## Caesium-doped crystals: change in volume per atom, substitution energy and distance to the site's neighbours

We calculated the change in volume per atom, substitution energy and distance to the site's neighbours of 12 caesium-doped crystals with PBE. The calculations used VASP. The table gives the results.

\begin{tabular}{lrrrrr}
\hline
crystal & crystal structure & defect & change in volume (\%) & substitution energy (eV) & mean distance to neighbours (Å) \\
\hline
BaSrO2 & P4/mmm & Cs-doped, cell of 32 atoms & 0.8 & 4.0 & 2.8580 \\
KNaTiF6 & F-43m & Cs-doped, cell of 36 atoms & 2.6 & 0.1 & 3.0936 \\
RbScCdN2 & P-4m2 & Cs-doped, cell of 30 atoms & 1.0 & 0.0 & 3.2552 \\
BaTiO3 & R3m & Cs-doped, −1.6\% biaxial strain in the (0001) plane, cell of 35 atoms & 0.6 & 5.5 & 2.9293 \\
Rb4Au7Sn2 & R-3m & Cs-doped, cell of 26 atoms & 0.5 & 0.0 & 3.9552 \\
Rb & bcc & Cs-doped, cell of 32 atoms & 0.6 & 0.0 & 4.9843 \\
KIn4 & I4/mmm & Cs-doped, cell of 25 atoms & 1.5 & 0.1 & 3.9665 \\
RbBi2 & cubic Laves & Cs-doped, cell of 24 atoms & 0.6 & 0.0 & 4.0985 \\
K2MgZnF6 & Fm-3m & Cs-doped, cell of 30 atoms & 2.3 & 0.6 & 2.9673 \\
BaCaAl8 & Cmmm & Cs-doped, cell of 40 atoms & 0.6 & 2.0 & 3.5340 \\
Rb2KGaF6 & Fm-3m & Cs-doped, cell of 40 atoms & 4.6 & 1.0 & 2.6742 \\
K2WCl6 & Fm-3m & Cs-doped, cell of 36 atoms & 2.1 & -0.2 & 3.6375 \\
\hline
\end{tabular}

Crystals with a higher substitution energy tend to have a smaller distance to the site's neighbours. Cs-doped KIn4 and Cs-doped RbScCdN2 go against this trend. The substitution energy of Cs-doped KIn4 is higher (0.1 eV against 0.0 eV). Yet its distance to the site's neighbours is larger: 3.9665 Å against 3.2552 Å. Cs-doped Rb and Cs-doped K2WCl6 form another counterexample. The substitution energy of Cs-doped Rb is higher (0.0 eV against −0.2 eV), while its distance to the site's neighbours is larger (4.9843 Å against 3.6375 Å). On average, the distance to the site's neighbours is 2.9117 Å for the 3 crystals that contain fluorine. For the rest, it is 3.6909 Å. Defect energies are for neutral defects, with atoms exchanged with the pure elements.